**Calculated gap between filled and empty levels and defect formation energy of point defects in crystals that contain aluminium**

The values below are gap between filled and empty levels and defect formation energy of 7 point defects in crystals that contain aluminium, computed with r2SCAN+D3(BJ) as implemented in VASP 6.6.1.

```
crystal,crystal structure,defect,gap between filled and empty levels (eV),defect formation energy (eV)
AlB2PN2,Cm,"P vacancy, cell of 35 atoms",0.0,3.36
AlPSe4,I222,"Al vacancy, cell of 35 atoms",0.3,4.07
AlGa2Te3,C2/m,"O interstitial, cell of 37 atoms",1.6,-3.59
Al2PN,R3m,"Al vacancy (4-fold site), cell of 51 atoms",0.0,2.06
Al2Te3,R3,"Te vacancy (site 1 of 4), cell of 29 atoms",1.0,0.87
Al3Ga5Se4S4,P3m1,"Al-on-Ga antisite (site 2 of 5), cell of 48 atoms",1.2,-0.33
ScAlCl6,R3,"Cl-on-Al antisite, cell of 32 atoms",0.8,9.25
```

For the 3 crystals that contain phosphorus, the mean gap between filled and empty levels comes to 0.1 eV. The remaining crystals average 1.1 eV. In this table, the defect formation energy tends to fall as the gap between filled and empty levels rises. Against this tendency, the Cl-on-Al antisite in ScAlCl6 combines a larger gap between filled and empty levels than the Al vacancy in Al2PN (0.8 eV against 0.0 eV) with a defect formation energy that is higher (9.25 eV against 2.06 eV).

The energies listed are for neutral defects, where atoms are exchanged with the pure elements.